For 13 crystals that contain caesium, the volume per atom and formation energy given here were obtained from PBE+U calculations carried out with VASP. Unlike the other columns, the mean atomic mass is derived from the formula rather than calculated.

| crystal | structure | mean atomic mass (u) | volume per atom (Å³) | formation energy (eV/atom) |
|---|---|---|---|---|
| Cs6MnGe2O8 | P-1 | 66.21 | 24.4 | -1.964 |
| Cs2Rb2Cr2O5 | C2/c | 56.43 | 22.5 | -1.770 |
| Cs3NiF6 | P-1 | 57.14 | 21.5 | -2.635 |
| CsNb2VO8 | P-3 | 41.47 | 20.1 | -2.676 |
| Cs3Cr2F9 | P6_3/mmc | 48.12 | 19.7 | -3.107 |
| Cs4SrCo3F12 | P1 | 51.20 | 18.8 | -2.922 |
| CsMnAuF6 | Imma | 55.42 | 18.0 | -2.319 |
| Cs2V4O9 | P4_2/m | 40.91 | 17.8 | -2.478 |
| Cs4MgFe3F12 | R-3m | 47.57 | 17.1 | -2.944 |
| CsRbNi2F8 | P4/nmm | 40.65 | 15.7 | -2.350 |
| CsMn3As5O19 | Cm | 34.87 | 15.7 | -1.692 |
| CsK2Ni3F9 | R-3m | 37.21 | 15.5 | -2.626 |
| CsBe3FeF9 | P1 | 27.63 | 14.9 | -3.327 |

The volume per atom is largest for Cs6MnGe2O8, at 24.4 Å³, and smallest for CsBe3FeF9, at 14.9 Å³. In general, a larger volume per atom goes along with a higher mean atomic mass in this set. This is not without exceptions. CsNb2VO8, whose volume per atom of 20.1 Å³ is larger than that of CsMnAuF6 (18.0 Å³), has a mean atomic mass of 41.47 u, which is lower than the 55.42 u of CsMnAuF6.